Crystals of three elements: volumes per atom

This table gives 20 crystals of three elements with their volumes per atom, calculated in VASP 6.6.1 with PBE. The mean atomic mass is fixed by the formula and is not a result of the runs.

```
crystal          structure  volume per atom (Å³)  mean atomic mass (u)
LaAl3Ag               Cmcm                 21.23                  65.5
Be3AgRh4             P-6m2                 12.42                  68.3
Ge3SbSe             P4/mmm                 26.90                  83.7
Li3AgB5               Cmmm                 12.30                  20.3
In4SbAs3             P-43m                 31.29                 100.7
Rb3TaTe3             Pm-3m                 53.54                 117.2
CsRuSi3   cubic perovskite                 22.22                  63.6
Ge3BiN               Pm-3m                 19.38                  88.2
PrAgC                P-6m2                 18.17                  86.9
CuGe2F4              P-4m2                 13.58                  40.7
NaInTe                Pmmm                 43.41                  88.5
TiTa3N4              P-6m2                 10.69                  80.8
BeSeO4              P6_3mc                 17.77                  25.3
LuBeSi4             P4/mmm                 16.43                  49.4
Mn2B2S              P4/mmm                 11.77                  32.7
Na2ReP2             I4/mmm                 15.64                  58.8
HfW2Te2             P4/mmm                 22.89                 160.3
Tm2GeF2                 P1                 18.35                  89.7
Al2InAs3              Imm2                 25.29                  65.6
AgRhI6               Fm-3m                 44.62                 121.5
```

The volume per atom of Rb3TaTe3, 53.54 Å³, is the largest in the table. That of TiTa3N4, 10.69 Å³, is the smallest. Crystals with a higher mean atomic mass mostly have a larger volume per atom, with some exceptions. Compare TiTa3N4 and BeSeO4. TiTa3N4 has a higher mean atomic mass (80.8 u vs 25.3 u), but its volume per atom is smaller: 10.69 Å³ vs 17.77 Å³.